**Band gaps across a set of crystals that contain gallium**

Using GPAW 26.7.0 at the PBE+SOC level, we computed the band gaps of 8 crystals that contain gallium. The table collects these results. The structures used here were not relaxed with the same method: they had been relaxed with PBE beforehand. The mean atomic mass is included for comparison. It is taken from the formula and does not depend on the calculations.

| crystal | structure | mean atomic mass (u) | band gap (eV) |
|---|---|---|---|
| Ga3AlN4 | P-43m | 36.52 | 2.23 |
| AlGa2P3 | P3m1 | 43.23 | 1.63 |
| GaAlP2 | R3m | 39.66 | 1.60 |
| AlGa2As3 | P3m1 | 65.20 | 0.46 |
| Ga2AsN | R3m | 57.09 | 0.00 |
| GaInSb2 | P3m1 | 107.02 | 0.00 |
| LiGa2AgSi2 | P-3m1 | 51.74 | 0.00 |
| AlGa2Sb3 | P3m1 | 88.62 | 0.00 |

Along AlGa2P3 1.63 eV, AlGa2As3 0.46 eV, AlGa2Sb3 0.00 eV, where a single element is replaced by the next one down its group, the band gap decreases steadily. In most cases, the crystal with the larger band gap has the lower mean atomic mass.

The tendency does not hold for AlGa2As3 and LiGa2AgSi2. The band gap of AlGa2As3 is larger, 0.46 eV against 0.00 eV, but its mean atomic mass, 65.20 u, is higher than that of LiGa2AgSi2, 51.74 u. Among the crystals that contain aluminium, 5 in number, the band gap averages 1.18 eV. The other crystals average 0.00 eV.